Below are density of states near the Fermi level and work function of 17 single layers. All values were calculated with r2SCAN+rVV10 in VASP. Structures were relaxed beforehand with r2SCAN.

| crystal | DOS within 0.2 eV of the Fermi level (states/eV per atom) | work function (eV) |
|---|---|---|
| ZrSnSe4 | 0.131 | 6.197 |
| Nb2SeS3 | 0.704 | 6.056 |
| TaMo3S8 | 0.242 | 5.999 |
| CuI2 | 0.813 | 5.995 |
| NbWSe4 | 0.469 | 5.525 |
| TaMo3Se8 | 0.357 | 5.499 |
| TaWSe4 | 0.441 | 5.477 |
| TiSe2 | 0.269 | 5.439 |
| VSe2 | 0.475 | 5.375 |
| Nb2PdSe6 | 0.156 | 5.364 |
| NbTeSe | 0.930 | 5.347 |
| TaMo3Te8 | 0.470 | 5.113 |
| NbWTe4 | 0.336 | 5.033 |
| TiBrO | 0.571 | 4.846 |
| WMoTe4 | 0.124 | 4.699 |
| HfWTe4 | 0.587 | 4.682 |
| MgC12 | 0.134 | 3.388 |

Work function and density of states near the Fermi level are not clearly related here. Density of states near the Fermi level spans from 0.124 states/eV per atom for WMoTe4 to 0.930 states/eV per atom for NbTeSe. With work function at 4.699 eV for WMoTe4 and 4.682 eV for HfWTe4, density of states near the Fermi level still separates them: 0.124 states/eV per atom and 0.587 states/eV per atom.